For 8 films that contain sulfur we calculated the ionisation energy, band gap, surface energy and electron affinity with r2SCAN, using GPAW. The results are collected in the table below.

| crystal | crystal structure | film | ionisation energy (eV) | band gap (eV) | surface energy (J/m²) | electron affinity (eV) |
|---|---|---|---|---|---|---|
| BaSnS2(010) | P2_1/c | 12.1 Å | 4.0 | 2.3 | 0.2 | 1.7 |
| MgBeHgS3(11-20) | P3m1 | 7.7 Å | 6.0 | 2.4 | 0.3 | 3.7 |
| CdHgS2(11-20) | R3m | 4.1 Å | 6.0 | 1.9 | 0.3 | 4.0 |
| Zn3Se2S(100) | Cmc2_1 | 11.7 Å | 6.2 | 2.6 | 0.4 | 3.5 |
| Zn2BeS3(11-20) | P3m1 | 3.7 Å | 6.6 | 3.9 | 0.4 | 2.7 |
| Zn2CdS3(100) | Cmc2_1 | 17.8 Å | 6.5 | 2.5 | 0.5 | 3.9 |
| BaZrS3(100) | Pnma | 14.2 Å | 6.1 | 1.5 | 0.6 | 4.6 |
| CdS(10-10) | NiAs type | 13.2 Å | 6.0 | 1.0 | 0.6 | 5.0 |

In general, the surface energy tends to be higher where the electron affinity is larger. This tendency is not without exceptions. MgBeHgS3(11-20) has a larger electron affinity than Zn2BeS3(11-20) (3.7 eV against 2.7 eV), yet its surface energy is lower (0.3 J/m² against 0.4 J/m²). Another departure from the tendency concerns CdHgS2(11-20) and Zn3Se2S(100), with electron affinity values of 4.0 eV and 3.5 eV and surface energy values of 0.3 J/m² and 0.4 J/m², respectively, so that the larger electron affinity is here accompanied by the lower surface energy.